Results for crystals of three elements: density and volume per atom

For 12 crystals of three elements, the table lists density and volume per atom. These are calculated values, obtained with MACE-MPA-0 in MACE. The mean atomic mass follows from the formula alone and needs no calculation of this kind.

| crystal | structure | density (g/cm³) | mean atomic mass (u) | volume per atom (Å³) |
|---|---|---|---|---|
| LiTiO2 | P4/mmm | 4.00 | 22 | 9.01 |
| Ca3Sn2O7 | Cmcm | 4.78 | 39 | 13.59 |
| Al3Ni2Cu | Pm | 5.62 | 44 | 12.91 |
| Al3InNi2 | Fmm2 | 5.74 | 52 | 15.09 |
| VMnBe | Ama2 | 5.92 | 38 | 10.74 |
| ZnPb2S3 | I4/mmm | 6.06 | 96 | 26.31 |
| Cu2SnO4 | spinel | 6.29 | 44 | 11.68 |
| ZnPb2Te3 | I4/mmm | 7.35 | 144 | 32.50 |
| LaInAg2 | Heusler | 8.11 | 117 | 24.02 |
| Mn2FeCo | F-43m | 8.39 | 56 | 11.12 |
| Cd3HgO4 | Pm-3m | 8.92 | 75 | 14.01 |
| CoPd3B2 | Fmm2 | 9.83 | 67 | 11.25 |

CoPd3B2 has the highest density in the table, at 9.83 g/cm³, and LiTiO2 the lowest, at 4.00 g/cm³. If you compare two crystals, the one with the higher mean atomic mass usually has the higher density as well.

The trend breaks down for ZnPb2Te3 and CoPd3B2. Although ZnPb2Te3 has the higher mean atomic mass of the two (144 u and 67 u), its density is lower than that of CoPd3B2 (7.35 g/cm³ and 9.83 g/cm³). You might expect ZnPb2Te3 to be denser than CoPd3B2, given its heavier atoms. It isn't, because they are spread out more (32.50 Å³ per atom against 11.25 Å³).